Crystals of space group P-3m1: formation energy and mean nearest-neighbour distance

The table lists the formation energy and mean nearest-neighbour distance of 11 crystals of space group P-3m1, calculated with PBEsol in VASP 6.6.1.

```
crystal    formation energy (eV/atom)  mean nearest-neighbour distance (Å)
Ca3CdHg2                       -0.535                               3.2045
K2Hg7                          -0.231                               3.1187
In3Ag2                          0.005                               2.8452
In4Au3Sn2                      -0.225                               2.8449
GePb2S3                        -0.433                               2.8268
Ge2SnS3                        -0.322                               2.7133
TaRu9W2                        -0.077                               2.6886
NbAl2Ru3                       -0.634                               2.5956
TiAl2Ni3                       -0.648                               2.4944
MnCo6                           0.006                               2.4091
CeLu2H9                        -0.593                               2.1230
```

No clear link between the mean nearest-neighbour distance and the formation energy appears in these data. In3Ag2 (2.8452 Å) and GePb2S3 (2.8268 Å) differ little in mean nearest-neighbour distance. Their formation energy, however, is 0.005 eV/atom and -0.433 eV/atom respectively.